### Table of ionisation energy and electron affinity for films with (11-20) faces

Below are the ionisation energy and electron affinity of 7 films with (11-20) faces. The calculations used PBE as implemented in CP2K. The crystal structures were relaxed with PBEsol before these calculations.

| crystal | crystal structure | film | ionisation energy (eV) | electron affinity (eV) |
|---|---|---|---|---|
| ZnGeN2(11-20) | P3m1 | 4.8 Å | 5.63 | 5.077 |
| InBAsN(11-20) | R3m | 3.5 Å | 5.07 | 3.339 |
| GaIn2SbAs2(11-20) | P3m1 | 4.3 Å | 5.05 | 3.677 |
| GaInSb2(11-20) | P3m1 | 8.9 Å | 4.72 | 3.774 |
| CdPb3Te4(11-20) | R-3m | 4.5 Å | 4.48 | 3.405 |
| CuScO2(11-20) | P6_3/mmc | 4.8 Å | 4.15 | 2.108 |
| NbSiC2(11-20) | R3m | 6.4 Å | 4.09 | 4.025 |

Knowing the ionisation energy of a crystal in this table tells little about its electron affinity.